### Table of electron affinity and ionisation energy for sheets that contain mercury

The table lists the electron affinity and ionisation energy of 11 sheets that contain mercury. All values come from calculations with PBE in Quantum ESPRESSO.

| crystal | electron affinity (eV) | ionisation energy (eV) |
|---|---|---|
| CdHgCl4 | 5.061 | 7.7 |
| HgCl2 | 5.261 | 7.7 |
| MgHgCl4 | 5.082 | 7.6 |
| CrHg2O4 | 5.726 | 7.6 |
| Zn2CdHgCl8 | 4.869 | 7.6 |
| CdHgBr4 | 4.907 | 7.1 |
| HgBr2 | 4.948 | 7.0 |
| Hg2MoO4 | 4.662 | 7.0 |
| HgSnCl4 | 5.006 | 6.9 |
| Hg2WO4 | 3.713 | 6.3 |
| CaHgH4O4 | 2.510 | 4.4 |

The table places CrHg2O4 at the top in electron affinity with 5.726 eV and CaHgH4O4 at the bottom with 2.510 eV. The table shows a tendency for the ionisation energy to be higher when the electron affinity is larger. One exception involves HgSnCl4 and Zn2CdHgCl8. The electron affinity of HgSnCl4 (5.006 eV) exceeds that of Zn2CdHgCl8 (4.869 eV), while its ionisation energy (6.9 eV) is lower than that of Zn2CdHgCl8 (7.6 eV). CrHg2O4 and CdHgCl4 also break the tendency. The electron affinity of CrHg2O4 is larger (5.726 eV against 5.061 eV), but its ionisation energy is lower, at 7.6 eV against 7.7 eV.